Data brief: elastic constant C44, elastic constant C12 and volume per atom of crystals that contain cadmium

Calculated values of elastic constant C44, elastic constant C12 and volume per atom are given for 9 crystals that contain cadmium. The calculations used Stillinger-Weber in LAMMPS.

```
crystal	C44 (GPa)	C12 (GPa)	volume per atom (Å³)
Cd2SeS (P3m1)	33.31	34.47	26.230
Cd3TeS2 (P3m1)	28.98	32.50	27.593
Cd2TeS (R3m)	25.60	30.46	29.126
CdHg4Te5 (R3m)	13.89	32.19	33.755
ZnCd5SeS5 (P31m)	37.33	39.18	24.438
Cd2TeSe (P3m1)	22.52	32.24	30.730
Cd5HgSeS5 (P31m)	33.95	37.92	25.337
CdHgS2 (P6_3mc)	29.37	43.76	24.984
Zn3CdSe4 (P-4m2)	30.13	34.98	23.934
```

The elastic constant C12 of CdHgS2 is the highest in the table, at 43.76 GPa, and that of Cd2TeS the lowest, at 30.46 GPa. Where the elastic constant C12 is higher, the volume per atom is mostly smaller. For CdHgS2 and Zn3CdSe4 the order is different: CdHgS2 has the higher elastic constant C12 (43.76 GPa versus 34.98 GPa), while its volume per atom (24.984 Å³) is larger than that of Zn3CdSe4 (23.934 Å³). Splitting the table, the 4 crystals that contain tellurium give a mean elastic constant C12 of 31.85 GPa, and the rest give 38.06 GPa. A similar elastic constant C12 does not mean a similar volume per atom. For Cd3TeS2 and CdHg4Te5 the elastic constant C12 is 32.50 GPa and 32.19 GPa, but the volume per atom is 27.593 Å³ and 33.755 Å³.